**Table of band gap, electron affinity and ionisation energy for films that contain oxygen**

For 7 films that contain oxygen, the band gap, electron affinity and ionisation energy were calculated with revPBE using VASP, and the results are collected below. The structures used here come from an earlier relaxation with PBEsol.

| crystal | crystal structure | film | band gap (eV) | electron affinity (eV) | ionisation energy (eV) |
|---|---|---|---|---|---|
| LaTaO4(001) | P2_1/c | 7.6 Å | 4.1 | 1.43 | 5.54 |
| YAlO3(100) | Pnma | 5.3 Å | 3.3 | 2.29 | 5.60 |
| GaInO3(0001) | R-3 | 18.8 Å | 1.8 | 4.19 | 6.00 |
| HfSiO4(010) | Cmmm | 6.5 Å | 2.1 | 5.06 | 7.19 |
| HfSnO4(010) | P2_1/m | 6.9 Å | 2.9 | 3.76 | 6.64 |
| TiO2(001) | Pbcn | 9.8 Å | 2.6 | 4.24 | 6.85 |
| CaLi2SiO4(100) | I-42m | 12.6 Å | 4.1 | 2.65 | 6.73 |

- The highest ionisation energy belongs to HfSiO4(010), and the lowest to LaTaO4(001).
- As a rule, the electron affinity and the ionisation energy go up together here, though not in every case.
- GaInO3(0001) and CaLi2SiO4(100) go against this: GaInO3(0001) has an electron affinity of 4.19 eV and CaLi2SiO4(100) one of 2.65 eV, but the ionisation energy is 6.00 eV for GaInO3(0001) and 6.73 eV for CaLi2SiO4(100), so that of GaInO3(0001) is lower.